These 10 crystals of three elements are listed with their shear modulus and elastic constant C44, which we calculated with BLYP in SIESTA.

| crystal | structure | shear modulus (GPa) | C44 (GPa) |
|---|---|---|---|
| NaTaO3 | cubic perovskite | 110.0 | 80 |
| Cs2IF | P4/mbm | 4.0 | 2 |
| Cs2HI | P4/mbm | 4.5 | 3 |
| Li4CdP2 | R-3m | 18.1 | 9 |
| KTaO3 | cubic perovskite | 119.7 | 98 |
| TaAgO3 | cubic perovskite | 90.0 | 65 |
| SrTiO3 | cubic perovskite | 107.8 | 110 |
| CaTiO3 | cubic perovskite | 102.1 | 99 |
| Al4AsP3 | R3m | 47.0 | 42 |
| BaTiO3 | cubic perovskite | 98.2 | 115 |

The shear modulus spans from Cs2IF, at 4.0 GPa, to KTaO3, at 119.7 GPa. A higher shear modulus usually comes with a higher elastic constant C44 here, with some exceptions. NaTaO3 breaks this: its shear modulus is higher than that of BaTiO3, 110.0 GPa against 98.2 GPa, yet its elastic constant C44 is lower, 80 GPa against 115 GPa.